Results for crystals that contain zirconium: minimum optical phonon frequency, maximum zone-centre phonon frequency without LO shift and mean nearest-neighbour distance

Calculated values of minimum optical phonon frequency, maximum zone-centre phonon frequency without LO shift and mean nearest-neighbour distance follow for 14 crystals that contain zirconium. Method: PET-OMAD-S. Program: UPET 0.3.1. Mean atomic mass is taken from the formula rather than calculated.

```
crystal,min. optical phonon at Γ (cm⁻¹),mean atomic mass (u),"max. phonon at Γ, no LO shift (cm⁻¹)",mean nearest-neighbour distance (Å)
ZrWH2O6 (R-3),-1410,37.31,1290,1.5611
ZrS2 (Fd-3m),57,51.78,327,2.5484
Zr3TiSi4 (Pm),146,54.23,410,2.5591
Zr2RuN3 (P-3m1),138,54.26,578,2.1976
ZrNbV4 (Cm),89,64.65,321,2.6300
Zr3HfSi4 (Pmmm),-59,70.56,346,2.7248
BaZrSi2Ge2 (Imm2),-31,71.66,428,2.5956
ZrHf3TiN5 (Imm2),102,74.46,582,2.2052
ZrHf3P3C (Amm2),82,91.45,504,2.4403
ZrWPBr (Pmm2),-37,96.49,406,2.5583
ZrCd3 (I4/mmm),70,107.11,171,3.0045
Zr2SiGeTe8 (Pmmm),-56,108.66,233,2.7736
Zr2Au (I4/mmm),88,126.47,208,2.9463
ZrHfW2Mo2 (Imm2),126,138.22,307,2.8124
```

A larger mean nearest-neighbour distance tends to go with a lower maximum zone-centre phonon frequency without LO shift, though not in every case. BaZrSi2Ge2 and ZrS2 are an exception. The mean nearest-neighbour distance of BaZrSi2Ge2, 2.5956 Å, exceeds that of ZrS2, 2.5484 Å, yet the maximum zone-centre phonon frequency without LO shift of BaZrSi2Ge2 is higher: 428 cm⁻¹ against 327 cm⁻¹. The smallest mean nearest-neighbour distance is that of ZrWH2O6, 1.5611 Å. The largest is that of ZrCd3, 3.0045 Å.

A negative frequency here stands for an imaginary mode. Its presence means the structure is unstable as given.